The table covers 9 crystals with the half-Heusler structure. Its columns give the volume per atom, density and band gap, computed with LDA in SIESTA.

| crystal | volume per atom (Å³) | density (g/cm³) | band gap (eV) |
|---|---|---|---|
| LiCdN | 12.064 | 6.12 | 0.00 |
| NaLiSe | 21.314 | 2.83 | 2.63 |
| NaLiS | 18.789 | 1.83 | 3.18 |
| HfPtGe | 18.565 | 13.30 | 1.22 |
| MgZnSi | 17.939 | 3.63 | 0.00 |
| ZrPtGe | 18.934 | 10.49 | 1.28 |
| AlCuRu | 14.430 | 7.35 | 0.00 |
| TiPtGe | 17.019 | 10.26 | 0.87 |
| CoSiGe | 13.332 | 6.63 | 0.00 |

Compare the band gap with the volume per atom. In most cases the crystal whose band gap is larger also has the larger volume per atom. NaLiS is an exception. Its band gap is larger than that of NaLiSe (3.18 eV against 2.63 eV). Yet its volume per atom is smaller: 18.789 Å³ against 21.314 Å³.

Here one element is replaced down its group: TiPtGe 17.019 Å³, ZrPtGe 18.934 Å³, HfPtGe 18.565 Å³. The volume per atom shows no steady rise or fall. NaLiSe has the largest volume per atom in the table, at 21.314 Å³. LiCdN has the smallest volume per atom, at 12.064 Å³.